## Results for films with (11-20) faces: density of states near the Fermi level, work function and surface energy

Below are density of states near the Fermi level, work function and surface energy for 12 films with (11-20) faces, as obtained from calculations with PBEsol in GPAW 26.7.0.

\begin{tabular}{lrrrrr}
\hline
crystal & crystal structure & film & DOS within 0.2 eV of the Fermi level (states/eV per atom) & work function (eV) & surface energy (J/m²) \\
\hline
RhRu(11-20) & WC type & 4.0 Å & 2.24 & 4.65 & 3.25 \\
CoNi(11-20) & R-3m & 7.3 Å & 1.33 & 4.50 & 2.83 \\
LuZrHf2(11-20) & P-6m2 & 6.4 Å & 1.22 & 3.19 & 1.73 \\
NbVN2(11-20) & P-6m2 & 5.7 Å & 0.83 & 3.92 & 2.79 \\
AlNi(11-20) & R-3m & 5.4 Å & 0.59 & 4.35 & 1.89 \\
S(11-20) & Pm-3m & 8.9 Å & 0.49 & 5.08 & 0.39 \\
CoPtSi4(11-20) & R-3m & 3.9 Å & 0.49 & 4.79 & 1.57 \\
CoIrSi4(11-20) & R-3m & 3.9 Å & 0.48 & 4.93 & 1.67 \\
TaNbC2(11-20) & R-3m & 9.4 Å & 0.39 & 3.99 & 3.48 \\
AgAu(11-20) & R-3m & 8.6 Å & 0.35 & 4.69 & 1.22 \\
Si3C(11-20) & R3m & 9.9 Å & 0.31 & 4.75 & 0.97 \\
TaSi2C3(11-20) & P3m1 & 4.7 Å & 0.28 & 4.61 & 2.37 \\
\hline
\end{tabular}

Surface energy and work function tend to move in opposite directions here. Crystals with a higher surface energy mostly show a smaller work function. Compared with LuZrHf2(11-20), RhRu(11-20) has a higher surface energy (3.25 J/m² against 1.73 J/m²) but a larger work function (4.65 eV against 3.19 eV), contrary to the tendency. Mean work function: 4.77 eV for the 4 crystals that contain silicon, 4.30 eV for the remaining ones.